Take 15 crystals that contain phosphorus. Their band gap and volume per atom were worked out with vdW-DF3-opt1 in Quantum ESPRESSO, and that is what the table shows. Unlike the other columns, the mean atomic mass follows from the formula alone.

| crystal | structure | mean atomic mass (u) | band gap (eV) | volume per atom (Å³) |
|---|---|---|---|---|
| AgPN2 | I-42d | 41.7 | 1.96 | 11.0 |
| GaAlP2 | I-42d | 39.7 | 1.56 | 20.4 |
| CaMg2AsP | P3m1 | 38.9 | 1.27 | 22.0 |
| Li2AgPSe4 | I-42m | 58.6 | 1.19 | 22.7 |
| Ag2AsPN4 | I-4 | 47.2 | 1.15 | 11.8 |
| B2AsP | Cm | 31.9 | 1.02 | 12.7 |
| BP | wurtzite | 20.9 | 0.99 | 11.6 |
| Be2SiSnP4 | I-4 | 36.1 | 0.80 | 18.1 |
| PTeI | P3m1 | 95.2 | 0.77 | 29.1 |
| BP | P6_3/mmc | 20.9 | 0.59 | 17.3 |
| GaInAsP | Pmc2_1 | 72.6 | 0.29 | 24.2 |
| GaB2SbP2 | P3m1 | 45.8 | 0.25 | 16.6 |
| MoP2 | Cmc2_1 | 52.6 | 0.00 | 14.7 |
| AlGa3Bi3P | Pmm2 | 111.8 | 0.00 | 28.7 |
| AgAu2PSe4 | I-42m | 106.1 | 0.00 | 24.5 |

Of all the crystals here, the volume per atom is largest for PTeI (29.1 Å³) and smallest for AgPN2 (11.0 Å³). The volume per atom and the mean atomic mass go the same way on the whole, in that the larger the one, the higher the other, as a rule rather than without fail. The tendency does not hold for every pair. BP (P6_3/mmc) has the larger volume per atom (17.3 Å³ against 11.0 Å³ for AgPN2), yet its mean atomic mass of 20.9 u is lower than that of AgPN2, at 41.7 u. The 4 crystals that contain boron have a mean volume per atom of 14.6 Å³, while the others average 20.7 Å³.